Volume per atom and density of crystals that contain niobium

For 11 crystals that contain niobium, the volume per atom and density were calculated at the PET-OMAD-S level in UPET 0.3.1. The results are tabulated below. No calculation was needed for the mean atomic mass, which followed from the formula. The results said nothing about whether all of these crystals could be made. Several were purely hypothetical.

```
crystal       structure  mean atomic mass (u)  volume per atom (Å³)  density (g/cm³)
TaNbBi2O8            Pm                 68.32                13.907              8.2
Zr3Nb2Al3      P6_3/mcm                 67.55                18.800              6.0
NbReP2             Pmm2                 85.27                14.495              9.8
Li2TaNbSe6          R-3                 76.16                20.762              6.1
Hf2TiNb3N6         P3m1                 63.97                10.598             10.0
TaNbCN              R3m                 74.97                10.809             11.5
TiNbAl3IrRu4       Amm2                 81.82                13.932              9.8
HfNbN2            P-6m2                 74.85                10.884             11.4
Ta3NbO10             Pm                 56.84                13.773              6.9
ScNbSi2Te8           Cm                101.24                26.956              6.2
Hf2NbN3          I4/mmm                 81.98                11.112             12.3
```

The volume per atom was largest for ScNbSi2Te8 (26.956 Å³) and smallest for Hf2TiNb3N6 (10.598 Å³). A higher density mostly went together with a smaller volume per atom. Against the tendency, Hf2NbN3 shows a higher density than Hf2TiNb3N6 (12.3 g/cm³ vs. 10.0 g/cm³), while its volume per atom is larger (11.112 Å³ vs. 10.598 Å³). Hf2NbN3 was the denser of the two even though its volume per atom was larger. Its atoms were heavier on average, 81.98 u against 63.97 u for Hf2TiNb3N6, and since density is mean atomic mass over volume per atom, this accounted for the difference. The 4 crystals that contain nitrogen had a mean volume per atom of 10.851 Å³, the others one of 17.518 Å³.